Crystals that contain iron: volume per atom, formation energy and net spin moment per atom

This table presents the volume per atom, formation energy and net spin moment per atom of 14 crystals that contain iron. The values were computed with PBE using VASP.

| crystal | structure | volume per atom (Å³) | formation energy (eV/atom) | net moment per atom (μB) |
|---|---|---|---|---|
| Ca4ScFe | Pnma | 31.9 | 0.149 | 0.08 |
| HfCrFeSn2 | P2_1/c | 18.0 | 0.041 | 0.00 |
| Fe2Au2Rh3P | Pbam | 14.6 | -0.034 | 0.86 |
| HfInFe | P2_1/m | 18.1 | -0.051 | 0.00 |
| Mn4Fe3Co4Ni4Cu | I4mm | 11.8 | -0.013 | 1.95 |
| NdFeAgSi3 | P-6m2 | 16.5 | -0.222 | 0.57 |
| CaFe4CuO8 | R3m | 11.0 | -1.366 | 0.37 |
| ZnFe4Co8Ge3 | R-3m | 11.7 | -0.163 | 1.35 |
| Li2InFeS4 | I-4m2 | 17.9 | -0.699 | 0.00 |
| La11In9Fe4 | Cmmm | 27.5 | -0.314 | 0.24 |
| K2LiFeH6 | P4/mmm | 11.9 | 0.001 | 0.24 |
| BaSrFe4 | C222_1 | 21.5 | 0.588 | 0.00 |
| BaFe2As2 | I4/mmm | 20.2 | -0.563 | 0.00 |
| Y8Fe5C12 | C2/m | 14.3 | -0.217 | 0.23 |

- For Mn4Fe3Co4Ni4Cu the volume per atom is 11.8 Å³ and for K2LiFeH6 it is 11.9 Å³, nearly the same value, but the net spin moment per atom is 1.95 μB for the former and 0.24 μB for the latter.
- A larger volume per atom is usually accompanied by a smaller net spin moment per atom in this table.
- Not every crystal fits. La11In9Fe4 has a larger volume per atom than Li2InFeS4 (27.5 Å³ against 17.9 Å³), but a larger net spin moment per atom (0.24 μB against 0.00 μB).